## Data set: substitution energy and density of states near the Fermi level of point defects in crystals that contain iridium

This data set lists the substitution energy and density of states near the Fermi level of 7 point defects in crystals that contain iridium, all calculated with PBEsol in the unnamed plane-wave code.

```
crystal      crystal structure                      defect  substitution energy (eV)  DOS within 0.4 eV of the Fermi level (states/eV per atom)
VIr3                Cu3Au type  Ru-doped, cell of 32 atoms                      0.36                                                      0.658
IrO2                  P4_2/mnm  Li-doped, cell of 24 atoms                     -1.51                                                      0.470
TiIr3               Cu3Au type  Hf-doped, cell of 32 atoms                     -0.06                                                      0.728
Zr2PtIr3Si4              P-4m2  Hf-doped, cell of 30 atoms                      0.42                                                      0.377
Pt7Ir                     Cmmm  Ag-doped, cell of 32 atoms                     -0.16                                                      1.414
TiIrO4                    Cmmm  In-doped, cell of 24 atoms                     -1.66                                                      0.363
VIr                     P4/mmm  Ta-doped, cell of 32 atoms                     -0.18                                                      1.026
```

No clear trend connects the substitution energy with the density of states near the Fermi level here. Of all entries, Hf-doped Zr2PtIr3Si4 has the highest substitution energy, at 0.42 eV, while In-doped TiIrO4 has the lowest substitution energy, at -1.66 eV. Only neutral defects are included, and their energies are stated for atoms exchanged with the pure elements.